**Calculated transverse speed of sound, formation energy, elastic constant C44 and lattice parameter a of crystals of the CsCl type**

The table below collects the transverse speed of sound, formation energy, elastic constant C44 and lattice parameter a of 11 crystals of the CsCl type, all of which were calculated with PET-MAD-S 1.6 in UPET 0.3.1.

| crystal | transverse speed of sound (km/s) | formation energy (eV/atom) | C44 (GPa) | a (Å) |
|---|---|---|---|---|
| TiRu | 3.475 | −0.85 | 73.4 | 3.0735 |
| TaMo | 2.361 | −0.21 | 65.7 | 3.2261 |
| AlRh | 3.636 | −1.17 | 114.1 | 2.9807 |
| ScAg | 2.380 | −0.27 | 49.0 | 3.4225 |
| AlPd | 2.660 | −0.90 | 94.5 | 3.0514 |
| HfRu | 2.509 | −0.88 | 65.7 | 3.2389 |
| CaPd | 2.051 | −0.68 | 25.5 | 3.5007 |
| TlI | 1.109 | −0.88 | 6.8 | 4.2569 |
| ZrRu | 2.603 | −0.73 | 40.0 | 3.2704 |
| WMo | 2.569 | 0.00 | 95.7 | 3.1686 |
| LaZn | 1.518 | −0.32 | 21.7 | 3.7433 |

Of all the crystals listed, AlRh shows the highest elastic constant C44 (114.1 GPa), while the lowest elastic constant C44 belongs to TlI (6.8 GPa). Broadly speaking, the lattice parameter a falls as the elastic constant C44 rises in this set, so that crystals with a higher elastic constant C44 mostly show a smaller lattice parameter a. An exception can be seen in ScAg compared with ZrRu, since ScAg has a higher elastic constant C44 (49.0 GPa as opposed to 40.0 GPa) but a larger lattice parameter a (3.4225 Å as opposed to 3.2704 Å). The series TiRu 73.4 GPa, ZrRu 40.0 GPa, HfRu 65.7 GPa replaces one element by its heavier counterparts in the same group, but the elastic constant C44 does not change monotonically along it.